# Table of Debye temperature and Poisson's ratio: crystals that contain titanium

For 14 crystals that contain titanium I calculated the Debye temperature and Poisson's ratio with PET-OMat-S, using UPET 0.3.1. The results are in the table.

```
crystal	structure	elastic Debye temperature (K)	Poisson's ratio
ZrTi2N3	Cmcm	715.9	0.2717
TiTaSi3Ge	C222	518.7	0.2142
Ti3SeS2	P-6m2	562.5	0.2053
TiZnNi2	Pmmm	339.8	0.3719
TiVO4	Pc	721.5	0.2688
Hf2TiNiSi4	Pm	320.7	0.3273
Ba2TiMoO6	Fm-3m	522.2	0.2543
Ti2PdIrSi4	Pm	321.2	0.3774
ZrHf2TiN4	C2/m	544.5	0.2607
TiVO4	Pmc2_1	402.8	0.3248
Ti2Co2SiGe	P-6	503.4	0.2880
Ti2NbCo4Ag	P2/m	347.8	0.3640
TiCrN2	Fd-3m	694.8	0.2889
LiTi2	P6_3/mmc	401.0	0.3070
```

Of all entries, TiVO4 (Pc) comes out with the highest Debye temperature (721.5 K). The lowest Debye temperature is that of Hf2TiNiSi4, at 320.7 K. Sorting by Poisson's ratio roughly reverses the order by Debye temperature, since higher Poisson's ratios tend to come with lower Debye temperatures. I note ZrTi2N3 against TiTaSi3Ge as an exception: the Poisson's ratio is 0.2717 vs. 0.2142, so the Poisson's ratio of ZrTi2N3 is higher, while its Debye temperature, 715.9 K, is higher than the 518.7 K I get for TiTaSi3Ge. Likewise, TiVO4 (Pc) does not follow the trend when set against Ti3SeS2: with 0.2688 its Poisson's ratio is higher than the 0.2053 of Ti3SeS2, and still its Debye temperature is higher (721.5 K vs. 562.5 K). For Ti2Co2SiGe I get a Poisson's ratio of 0.2880 and for TiCrN2 one of 0.2889, so nearly the same. Their Debye temperatures, 503.4 K and 694.8 K, are clearly apart.